Here you find calculated density of states near the Fermi level and Fermi velocity for 11 crystals of the NiAs type. The method is r2SCAN+rVV10, and the program is VASP. The crystal structures were relaxed beforehand with another method, PBE. The mean atomic mass is not a calculated result. It follows from the formula.

```
crystal  DOS within 0.2 eV of the Fermi level (states/eV per atom)  mean Fermi velocity (×10⁵ m/s)  mean atomic mass (u)
PdBi                                                         0.456                            8.77                 157.7
RhBi                                                         0.604                            6.47                 155.9
NiBi                                                         0.633                            6.03                 133.8
MnSb                                                         0.414                            6.06                  88.3
TiSb                                                         0.855                            2.64                  84.8
CuRh                                                         1.119                            3.43                  83.2
NiAs                                                         0.525                            5.77                  66.8
CoCu                                                         0.515                            5.35                  61.2
MoN                                                          0.459                            7.17                  55.0
SiGe                                                         0.346                           11.61                  50.4
FeN                                                          0.467                            4.26                  34.9
```

The density of states near the Fermi level spans from 0.346 states/eV per atom for SiGe to 1.119 states/eV per atom for CuRh. Compare the Fermi velocity and density of states near the Fermi level columns. Mostly, where the Fermi velocity is higher, the density of states near the Fermi level is lower. Compare RhBi (Fermi velocity 6.47 ×10⁵ m/s, density of states near the Fermi level 0.604 states/eV per atom) with FeN (Fermi velocity 4.26 ×10⁵ m/s, density of states near the Fermi level 0.467 states/eV per atom). RhBi has the higher Fermi velocity, yet the higher density of states near the Fermi level. Compare NiBi with CoCu as well. The Fermi velocity is 6.03 ×10⁵ m/s for NiBi and 5.35 ×10⁵ m/s for CoCu. So NiBi has the higher Fermi velocity. But the density of states near the Fermi level of NiBi (0.633 states/eV per atom) is higher than that of CoCu (0.515 states/eV per atom). This is a further exception.